## Notes on band gap, mean nearest-neighbour distance and lattice parameter c of crystals with the wurtzite structure

The table below lists the band gap, mean nearest-neighbour distance and lattice parameter c of 13 crystals with the wurtzite structure, which I calculated with LAK in VASP. The mean atomic mass in the table is not a calculated result. It follows from the formula.

```
crystal  band gap (eV)  mean nearest-neighbour distance (Å)  mean atomic mass (u)   c (Å)
GeSn             0.000                                 2.71                  95.7  7.2803
InC              0.000                                 2.24                  63.4  6.1301
InSb             0.000                                 2.90                 118.3  7.7868
InAs             0.263                                 2.69                  94.9  7.2018
CdO              0.280                                 2.23                  64.2  5.8222
CdSe             1.263                                 2.70                  95.7  7.2219
InP              1.383                                 2.59                  72.9  6.9383
SnC              1.392                                 2.20                  65.4  5.8893
ZnO              1.396                                 2.00                  40.7  5.2705
GaN              2.502                                 1.97                  41.9  5.2369
SiC              3.176                                 1.89                  20.0  5.0578
MgSe             3.733                                 2.58                  51.6  6.8565
BN               6.261                                 1.57                  12.4  4.2253
```

As a rule in this table, a higher mean atomic mass goes together with a smaller band gap. I note CdSe against InC as an exception: the mean atomic mass is 95.7 u vs. 63.4 u, so the mean atomic mass of CdSe is higher, while its band gap, 1.263 eV, is larger than the 0.000 eV I get for InC.